### Crystals of space group P3m1 that contain arsenic: minimum optical phonon frequency and bulk modulus

This table covers 17 crystals of space group P3m1 that contain arsenic. For each, it gives the minimum optical phonon frequency and bulk modulus. We calculated them with PBE in VASP.

| crystal | min. optical phonon at Γ (cm⁻¹) | bulk modulus (GPa) |
|---|---|---|
| Ga3AsP2 | 62 | 70.50 |
| Ga3AsPN | 61 | 81.71 |
| Ga3As2P | 59 | 65.36 |
| Al3SbAs2 | 53 | 59.51 |
| GaInAsP | 53 | 57.68 |
| ScAlAs2 | 51 | 58.22 |
| Al2BSb2As | 49 | 63.15 |
| Al4SbAs2P | 48 | 64.20 |
| Al2GaSb2As | 45 | 51.86 |
| MgSnAs2 | 45 | 43.17 |
| AlInSbAs | 41 | 48.68 |
| Ga5InAs3P3 | 39 | 65.27 |
| AlGa3SbAs3 | 38 | 55.43 |
| AlGa3Sb2As2 | 38 | 53.22 |
| In3As2P | 38 | 51.59 |
| Cd2AsI | 31 | 15.82 |
| K2Sn2SbAs | 31 | 22.48 |

In most cases, a higher minimum optical phonon frequency comes with a higher bulk modulus. An exception is GaInAsP. Its minimum optical phonon frequency of 53 cm⁻¹ is higher than the 39 cm⁻¹ of Ga5InAs3P3. Its bulk modulus of 57.68 GPa is lower than the 65.27 GPa of Ga5InAs3P3. Crystals that contain phosphorus number 7. On average their minimum optical phonon frequency is 51 cm⁻¹, against 42 cm⁻¹ for the others.